The 8 point defects in crystals that contain titanium below are listed with their distance to the site's neighbours, density of states near the Fermi level and change in volume per atom, computed by HISS in the unnamed code.

```
crystal   crystal structure                      defect  mean distance to neighbours (Å)  DOS within 0.4 eV of the Fermi level (states/eV per atom)  change in volume (%)
Ti2PdPt9             P4/mmm  Cu-doped, cell of 24 atoms                           2.7039                                                      0.456                  -0.7
Ti5Sn3             P6_3/mcm  Hf-doped, cell of 32 atoms                           3.2079                                                      0.445                   0.8
TiAlCu2             Heusler  Cd-doped, cell of 32 atoms                           2.6612                                                      0.289                   1.1
TiSi                   Pnma  Ag-doped, cell of 32 atoms                           2.6694                                                      0.285                   1.2
Ti5Se4                 I4/m  Te-doped, cell of 27 atoms                           2.7404                                                      0.481                   1.5
TiCr2           cubic Laves  Hf-doped, cell of 24 atoms                           2.8657                                                      0.373                   1.5
Ti2O              CdI2 type                     5.56% N                           2.0864                                                      0.228                   0.0
Ti5Si3             P6_3/mcm   V-doped, cell of 48 atoms                           2.5408                                                      0.370                  -0.6
```

A higher density of states near the Fermi level mostly goes with a larger distance to the site's neighbours in these crystals. An exception is Cu-doped Ti2PdPt9: its density of states near the Fermi level is higher than that of Hf-doped TiCr2 (0.456 states/eV per atom against 0.373 states/eV per atom), yet its distance to the site's neighbours is smaller (2.7039 Å against 2.8657 Å). A further exception is Te-doped Ti5Se4. Its density of states near the Fermi level of 0.481 states/eV per atom is higher than the 0.445 states/eV per atom of Hf-doped Ti5Sn3, yet its distance to the site's neighbours of 2.7404 Å is smaller than the 3.2079 Å of Hf-doped Ti5Sn3. Te-doped Ti5Se4 has the highest density of states near the Fermi level in the table, 0.481 states/eV per atom. The lowest is that of Ti2O with 5.56% N, 0.228 states/eV per atom.